### Band gaps across crystals that contain oxygen

What follows are the calculated band gaps of 8 crystals that contain oxygen. The method was LDA, and the program was GPAW. These calculations start from structures relaxed with PBE. The mean atomic mass comes from the formula alone, not from the calculations. Not all of these crystals are known to be makeable. Calculations of this kind cannot settle that, and some exist only on paper.

| crystal | structure | band gap (eV) | mean atomic mass (u) |
|---|---|---|---|
| Zr2SiGeO8 | R3m | 4.50 | 34.3 |
| SrLiLaTi3O9 | P3m1 | 2.12 | 34.7 |
| HfSiGeSnO8 | P2 | 2.08 | 43.8 |
| KLaTi2O6 | Pmm2 | 2.07 | 37.0 |
| AlIn3O6 | Cm | 0.86 | 46.7 |
| In2CdGeO6 | P-6m2 | 0.00 | 51.1 |
| MgHg2O3 | Cmc2_1 | 0.00 | 78.9 |
| Zr2HfNbO8 | P-4m2 | 0.00 | 48.5 |

A similar mean atomic mass does not guarantee a similar band gap. Zr2SiGeO8 and SrLiLaTi3O9 show this, with mean atomic mass values of 34.3 u and 34.7 u but band gap values of 4.50 eV and 2.12 eV. There is a clear tendency here. The band gap is usually smaller when the mean atomic mass is higher. Compare HfSiGeSnO8 with KLaTi2O6. The mean atomic mass is 43.8 u for HfSiGeSnO8 and 37.0 u for KLaTi2O6. The band gap is 2.08 eV for HfSiGeSnO8 and 2.07 eV for KLaTi2O6. So HfSiGeSnO8 has the higher mean atomic mass but the larger band gap.